The following values of maximum atomic spin moment and degree of spin polarisation near the Fermi level for 8 crystals of three elements are calculated, not measured. The calculations used PBE as implemented in SIESTA.

```
crystal                     max. spin moment of an atom (μB)  degree of spin polarisation (%)
LaTiO3 (P3m1)                                            0.9                             98.9
Sr2Co2O5 (P4/mmm)                                        2.3                             87.5
LaCoO3 (Imma)                                            1.4                             72.2
LaFeSe3 (cubic perovskite)                               2.7                             70.6
MnNi4Ag3 (I4/mmm)                                        3.7                             61.1
MnAl2Co (P4/mmm)                                         2.4                              7.5
Al2Cu3Ru3 (R-3m)                                         1.3                              6.5
Co3Ir4Ru (P2)                                            1.5                              1.1
```

The maximum atomic spin moment is largest for MnNi4Ag3, at 3.7 μB, and smallest for LaTiO3, at 0.9 μB. Within this set, the degree of spin polarisation near the Fermi level and the maximum atomic spin moment vary largely independently of each other.